# Point defects in crystals that contain oxygen, calculated maximum atomic spin moment and maximum gap near the Fermi level

This memo covers 7 point defects in crystals that contain oxygen. Their maximum atomic spin moment and maximum gap near the Fermi level were calculated with VASP using r2SCAN, and the results are tabulated below.

```json
[
  {"crystal": "GaCuW2O8", "crystal structure": "P2", "defect": "6.25% N", "max. spin moment of an atom (μB)": 0.45, "max. gap near the Fermi level (eV)": 0.9},
  {"crystal": "PbTiO3", "crystal structure": "P4mm", "defect": "Ir-doped, cell of 40 atoms", "max. spin moment of an atom (μB)": 0.74, "max. gap near the Fermi level (eV)": 1.4},
  {"crystal": "YTaO4", "crystal structure": "C2/c", "defect": "25% Ti", "max. spin moment of an atom (μB)": 0.90, "max. gap near the Fermi level (eV)": 2.7},
  {"crystal": "ScNbO4", "crystal structure": "P2/c", "defect": "Ge-doped, cell of 48 atoms", "max. spin moment of an atom (μB)": 0.30, "max. gap near the Fermi level (eV)": 3.6},
  {"crystal": "LiIO3", "crystal structure": "P6_3", "defect": "Cd-doped, cell of 30 atoms", "max. spin moment of an atom (μB)": 0.06, "max. gap near the Fermi level (eV)": 3.7},
  {"crystal": "Na3VO4", "crystal structure": "I-42m", "defect": "Ti-doped, cell of 32 atoms", "max. spin moment of an atom (μB)": 0.22, "max. gap near the Fermi level (eV)": 4.0},
  {"crystal": "LaNbO4", "crystal structure": "I4_1/a", "defect": "Sr-doped, cell of 24 atoms", "max. spin moment of an atom (μB)": 0.08, "max. gap near the Fermi level (eV)": 4.6}
]
```

Of the crystals listed, YTaO4 with 25% Ti has the largest maximum atomic spin moment (0.90 μB) and Cd-doped LiIO3 the smallest (0.06 μB). Broadly, maximum gap near the Fermi level and maximum atomic spin moment move in opposite directions: where the maximum gap near the Fermi level is larger, the maximum atomic spin moment is usually smaller. Compare YTaO4 with 25% Ti with GaCuW2O8 with 6.25% N: maximum gap near the Fermi level 2.7 eV against 0.9 eV, maximum atomic spin moment 0.90 μB against 0.45 μB. Here the larger maximum gap near the Fermi level comes with a larger maximum atomic spin moment, contrary to the tendency.